Here we collect calculated formation energy, shear modulus, longitudinal speed of sound and Debye temperature for 11 crystals that contain manganese. The calculations used MACE-MPA-0 and were run in MACE.

| crystal | structure | formation energy (eV/atom) | shear modulus (GPa) | longitudinal speed of sound (km/s) | elastic Debye temperature (K) |
|---|---|---|---|---|---|
| MnNi2Mo | Pmmm | -0.012 | 87.3 | 5.682 | 447.4 |
| NaLi5MnCl8 | Immm | -1.769 | 16.6 | 4.810 | 334.3 |
| MnFePd5Pt | Pmmm | -0.202 | 71.8 | 4.785 | 336.4 |
| Mn3Fe3SbP2 | P-6 | -0.315 | 50.3 | 5.024 | 369.3 |
| MnFePd | I4mm | 0.013 | 52.5 | 4.553 | 339.9 |
| MnFeNi6 | Pmm2 | -0.074 | 83.4 | 5.891 | 464.1 |
| MnCdTe2 | P-4m2 | -0.323 | 12.8 | 3.290 | 163.2 |
| MnNi6Sn | P4/mmm | -0.145 | 85.8 | 5.702 | 446.4 |
| Y2MnCo2Ni | Pmma | -0.186 | 36.1 | 4.543 | 298.9 |
| YMn6Ge4Sn2 | P-6m2 | -0.224 | 69.8 | 4.848 | 395.4 |
| Mn2AlGa2 | Cmmm | -0.127 | 37.8 | 4.837 | 333.4 |

MnNi2Mo has the highest shear modulus in the table (87.3 GPa), and MnCdTe2 the lowest (12.8 GPa). The shear modulus and the Debye temperature tend to go together in this table: a higher shear modulus usually comes with a higher Debye temperature. The trend does not hold for MnFePd5Pt and Mn3Fe3SbP2. The shear modulus is 71.8 GPa for MnFePd5Pt and 50.3 GPa for Mn3Fe3SbP2, while the Debye temperature is 336.4 K and 369.3 K respectively, so the Debye temperature of MnFePd5Pt is lower. Of the crystals in the table, 4 contain nickel. Their mean shear modulus is 73.2 GPa, while the others average 44.5 GPa.